Band gap and formation energy calculated for crystals of space group P2_13

For 9 crystals of space group P2_13 we have calculated the band gap and formation energy with PBEsol, using Quantum ESPRESSO 7.5, and the results are collected in the following table. Unlike the other columns, the mean atomic mass is not calculated but follows from the formula alone.

| crystal | mean atomic mass (u) | band gap (eV) | formation energy (eV/atom) |
|---|---|---|---|
| MnSn | 86.82 | 0.00 | 0.1239 |
| PdGe | 89.53 | 0.00 | -0.4030 |
| PdSi | 67.25 | 0.00 | -0.4542 |
| IrSbSe | 130.98 | 1.09 | -0.4726 |
| NaBrO3 | 30.18 | 4.38 | -0.6553 |
| IrSi | 110.15 | 0.00 | -0.6557 |
| NaClO3 | 21.29 | 5.60 | -0.7721 |
| NaIO3 | 39.58 | 3.82 | -1.0184 |
| Hg3PClO4 | 81.35 | 2.47 | -1.1896 |

Consider the series NaClO3 5.60 eV, NaBrO3 4.38 eV, NaIO3 3.82 eV. One element is replaced by the next one down its group, and each time the band gap decreases. Crystals with a higher mean atomic mass tend to have a smaller band gap, though the rule is not without exceptions. One departure from the rule is found in IrSbSe, whose mean atomic mass of 130.98 u is higher than the 86.82 u of MnSn, while its band gap of 1.09 eV is larger than the 0.00 eV of MnSn. Among the 3 crystals that contain sodium, the mean band gap is 4.60 eV. The remaining crystals have a mean of 0.59 eV.